The table below lists the formation energy, density and volume per atom of 13 crystals that contain gallium, calculated with LDA in GPAW.

| crystal | formation energy (eV/atom) | density (g/cm³) | volume per atom (Å³) |
|---|---|---|---|
| GaBSbAs (P3m1) | 0.24 | 6.08 | 18.93 |
| GaBAs2 (P-4m2) | 0.02 | 5.47 | 17.50 |
| Ga2TlP3 (I-4m2) | −0.17 | 5.51 | 21.92 |
| Ga2SbAs (P-4m2) | −0.20 | 5.60 | 24.93 |
| Ga3Au2Ir2Sn3 (Pm) | −0.22 | 11.79 | 18.92 |
| GaIn5N6 (P3m1) | −0.24 | 7.02 | 14.35 |
| La2GaAg4Pb (R-3m) | −0.32 | 9.52 | 21.50 |
| Ga3AlAs4 (Cm) | −0.34 | 4.98 | 22.33 |
| GaS (NiAs type) | −0.52 | 4.92 | 17.18 |
| CaGaGeH (P3m1) | −0.53 | 4.63 | 16.46 |
| AlGa5PN5 (P3m1) | −0.67 | 5.28 | 12.48 |
| GaAl3N4 (P3m1) | −1.44 | 4.05 | 10.59 |
| ScGaO3 (P6_3/mmc) | −3.03 | 4.97 | 10.86 |

Crystals with a larger volume per atom generally have a higher formation energy as well, although the trend is not without exceptions. Ga3AlAs4 and GaBAs2 go against this tendency. Ga3AlAs4 has the larger volume per atom (22.33 Å³ against 17.50 Å³), yet its formation energy is lower (−0.34 eV/atom against 0.02 eV/atom).

Ga2SbAs and GaBSbAs provide a further counter-example. The volume per atom is larger for Ga2SbAs than for GaBSbAs, at 24.93 Å³ and 18.93 Å³ respectively, whereas the formation energy of Ga2SbAs (−0.20 eV/atom) is lower than that of GaBSbAs (0.24 eV/atom). Of the crystals listed, GaBSbAs has the highest formation energy (0.24 eV/atom) and ScGaO3 the lowest (−3.03 eV/atom).